### Elastic constant C33, elastic constant C11 and elastic constant C44 in a set of crystals of two elements

For this part of the report we calculated the elastic constant C33, elastic constant C11 and elastic constant C44 of 11 crystals of two elements using MACE-MPA-0+D3(BJ) in MACE, and the results are collected in the table. The mean atomic mass in the table is not a calculated result, since it follows directly from the formula.

```json
[
  {"crystal": "SI2", "structure": "rutile", "C33 (GPa)": 55.8, "C11 (GPa)": 0.1, "C44 (GPa)": 1.5, "mean atomic mass (u)": 95.3},
  {"crystal": "CdTe", "structure": "wurtzite", "C33 (GPa)": 65.1, "C11 (GPa)": 52.6, "C44 (GPa)": 8.7, "mean atomic mass (u)": 120.0},
  {"crystal": "CdI2", "structure": "P4_2/nmc", "C33 (GPa)": 16.0, "C11 (GPa)": 28.5, "C44 (GPa)": 9.4, "mean atomic mass (u)": 122.1},
  {"crystal": "NaN3", "structure": "R-3m", "C33 (GPa)": 117.3, "C11 (GPa)": 46.8, "C44 (GPa)": 15.1, "mean atomic mass (u)": 16.3},
  {"crystal": "GaTe", "structure": "P6_3mc", "C33 (GPa)": 39.1, "C11 (GPa)": 75.0, "C44 (GPa)": 16.1, "mean atomic mass (u)": 98.7},
  {"crystal": "ZnTe", "structure": "wurtzite", "C33 (GPa)": 97.5, "C11 (GPa)": 79.5, "C44 (GPa)": 16.2, "mean atomic mass (u)": 96.5},
  {"crystal": "WSe2", "structure": "R3m", "C33 (GPa)": 82.7, "C11 (GPa)": 197.7, "C44 (GPa)": 19.4, "mean atomic mass (u)": 113.9},
  {"crystal": "Bi2Te3", "structure": "R-3m", "C33 (GPa)": 52.4, "C11 (GPa)": 69.0, "C44 (GPa)": 25.6, "mean atomic mass (u)": 160.2},
  {"crystal": "GeO2", "structure": "P3_121", "C33 (GPa)": 119.3, "C11 (GPa)": 70.2, "C44 (GPa)": 32.9, "mean atomic mass (u)": 34.9},
  {"crystal": "TiO2", "structure": "rutile", "C33 (GPa)": 439.8, "C11 (GPa)": 251.8, "C44 (GPa)": 110.5, "mean atomic mass (u)": 26.6},
  {"crystal": "NbP", "structure": "I4_1md", "C33 (GPa)": 350.9, "C11 (GPa)": 443.2, "C44 (GPa)": 111.7, "mean atomic mass (u)": 61.9}
]
```

Looking at the elastic constant C33, the two ends are TiO2 (439.8 GPa) and CdI2 (16.0 GPa). In general, the elastic constant C33 goes down as the mean atomic mass goes up, although not in every case. One case that goes against this is CdTe compared with GaTe. With a mean atomic mass of 120.0 u against 98.7 u, CdTe has the higher mean atomic mass, but its elastic constant C33 of 65.1 GPa is higher than the 39.1 GPa of GaTe.